Minimum direct gap and refractive index of crystals that contain silicon

The table covers 13 crystals that contain silicon. Each row gives the minimum direct gap and refractive index as calculated with PBEsol in the unnamed plane-wave code.

```
crystal	minimum direct gap (eV)	long-wavelength refractive index
SiC (P6_3mc)	3.2	2.7
SiS2 (P3_221)	2.4	2.5
SiO2 (P3_221)	6.0	1.6
HfSiO4 (F-43m)	4.9	1.5
SiPbO3 (cubic perovskite)	3.1	2.5
Si3Ge2SnN8 (Cc)	2.8	2.2
SiGeO4 (I4_1md)	3.0	2.0
SiC (zinc blende)	4.5	2.7
SiSe2 (P3_221)	1.6	2.9
Li2SiF6 (P321)	8.3	1.4
SiO2 (rutile)	5.4	1.9
SiS2 (I-42d)	3.0	2.3
TiSiO4 (F-43m)	4.4	1.6
```

The refractive index and the minimum direct gap tend to move in opposite directions in this table. An exception to this is SiC (zinc blende) compared with Si3Ge2SnN8. Its refractive index is higher (2.7 against 2.2), and still its minimum direct gap (4.5 eV) is larger than that of Si3Ge2SnN8 (2.8 eV). The same happens with SiC (P6_3mc) and SiGeO4. Although SiC (P6_3mc) has the higher refractive index, 2.7 against 2.0, its minimum direct gap of 3.2 eV is larger than that of SiGeO4, which is 3.0 eV.